For 9 crystals of space group P4/mmm, the mean nearest-neighbour distances given here were obtained from LAK calculations carried out with VASP. The column of mean atomic masses is taken from the formulas and does not come from the calculations.

```
crystal    mean atomic mass (u)  mean nearest-neighbour distance (Å)
ReW3O12                      58                               1.8985
Sr2ZrHfO6                    54                               2.2406
CoNiSi4                      38                               2.3136
CoPdSi4                      46                               2.3499
CoPtSi4                      61                               2.3526
Sr2CaPbO                     88                               2.7592
AlSb                         74                               2.8675
Ag2BrCl                      83                               2.8942
Ca2TeSe                      72                               3.1128
```

In general, a larger mean nearest-neighbour distance goes along with a higher mean atomic mass in this set. Ca2TeSe and Sr2CaPbO go against this: Ca2TeSe has the larger mean nearest-neighbour distance of the two (3.1128 Å against 2.7592 Å), yet its mean atomic mass is lower (72 u against 88 u).